**Crystals of the CsCl type: Fermi velocity and density of states near the Fermi level**

Using SIESTA 5.4.2 at the optB88-vdW level, we calculated the Fermi velocity and density of states near the Fermi level of 17 crystals of the CsCl type. The values are listed below.

```json
[
  {"crystal": "MnNi", "mean Fermi velocity (×10⁵ m/s)": 3.556, "DOS within 0.2 eV of the Fermi level (states/eV per atom)": 0.8},
  {"crystal": "TiRu", "mean Fermi velocity (×10⁵ m/s)": 6.983, "DOS within 0.2 eV of the Fermi level (states/eV per atom)": 0.3},
  {"crystal": "GaCo", "mean Fermi velocity (×10⁵ m/s)": 2.611, "DOS within 0.2 eV of the Fermi level (states/eV per atom)": 0.7},
  {"crystal": "PtRu", "mean Fermi velocity (×10⁵ m/s)": 3.858, "DOS within 0.2 eV of the Fermi level (states/eV per atom)": 1.5},
  {"crystal": "NiGe", "mean Fermi velocity (×10⁵ m/s)": 6.257, "DOS within 0.2 eV of the Fermi level (states/eV per atom)": 0.6},
  {"crystal": "HfPd", "mean Fermi velocity (×10⁵ m/s)": 5.347, "DOS within 0.2 eV of the Fermi level (states/eV per atom)": 0.9},
  {"crystal": "TiCo", "mean Fermi velocity (×10⁵ m/s)": 3.128, "DOS within 0.2 eV of the Fermi level (states/eV per atom)": 1.2},
  {"crystal": "MnZn", "mean Fermi velocity (×10⁵ m/s)": 2.979, "DOS within 0.2 eV of the Fermi level (states/eV per atom)": 0.6},
  {"crystal": "MgAg", "mean Fermi velocity (×10⁵ m/s)": 13.057, "DOS within 0.2 eV of the Fermi level (states/eV per atom)": 0.3},
  {"crystal": "TiPd", "mean Fermi velocity (×10⁵ m/s)": 3.457, "DOS within 0.2 eV of the Fermi level (states/eV per atom)": 1.6},
  {"crystal": "AlCu", "mean Fermi velocity (×10⁵ m/s)": 9.466, "DOS within 0.2 eV of the Fermi level (states/eV per atom)": 0.3},
  {"crystal": "LuCd", "mean Fermi velocity (×10⁵ m/s)": 4.378, "DOS within 0.2 eV of the Fermi level (states/eV per atom)": 0.8},
  {"crystal": "VRe", "mean Fermi velocity (×10⁵ m/s)": 5.206, "DOS within 0.2 eV of the Fermi level (states/eV per atom)": 0.5},
  {"crystal": "LiMg", "mean Fermi velocity (×10⁵ m/s)": 9.271, "DOS within 0.2 eV of the Fermi level (states/eV per atom)": 0.4},
  {"crystal": "ZrPd", "mean Fermi velocity (×10⁵ m/s)": 4.720, "DOS within 0.2 eV of the Fermi level (states/eV per atom)": 1.2},
  {"crystal": "ZnCu", "mean Fermi velocity (×10⁵ m/s)": 13.798, "DOS within 0.2 eV of the Fermi level (states/eV per atom)": 0.2},
  {"crystal": "NiSn", "mean Fermi velocity (×10⁵ m/s)": 6.131, "DOS within 0.2 eV of the Fermi level (states/eV per atom)": 0.6}
]
```

On the whole, the density of states near the Fermi level is lower where the Fermi velocity is higher. The trend does not hold everywhere. Compare ZrPd and MnZn, with a Fermi velocity of 4.720 ×10⁵ m/s and 2.979 ×10⁵ m/s respectively. Although ZrPd has the higher Fermi velocity, its density of states near the Fermi level of 1.2 states/eV per atom is higher than the 0.6 states/eV per atom found for MnZn. The same is true of PtRu and GaCo. With a Fermi velocity of 3.858 ×10⁵ m/s, PtRu sits above GaCo at 2.611 ×10⁵ m/s, yet the density of states near the Fermi level of PtRu (1.5 states/eV per atom) is higher than that of GaCo (0.7 states/eV per atom). Of the crystals in the table, ZnCu has the highest Fermi velocity (13.798 ×10⁵ m/s) and GaCo the lowest Fermi velocity (2.611 ×10⁵ m/s).